Birefringence and lattice parameter c of crystals of space group P31m

The following table holds calculated birefringence and lattice parameter c for 7 crystals of space group P31m. Quantum ESPRESSO was used with PBEsol for all of them.

```
crystal       birefringence, extraordinary less ordinary index   c (Å)
Mg2Zn3CdS6                                               0.006  6.4277
AlIn2Si3C3N3                                             0.091  5.3163
Al2Ga3InN6                                               0.033  5.1989
Mg5ZnO6                                                  0.026  5.0878
Al5GaN6                                                  0.048  5.0288
ScAl2B3N6                                               -0.064  4.7249
Al2GaB3N6                                                0.032  4.7164
```

The highest birefringence in the table belongs to AlIn2Si3C3N3, at 0.091. The lowest belongs to ScAl2B3N6, at -0.064. Sort the crystals by birefringence. The lattice parameter c then follows no clear trend.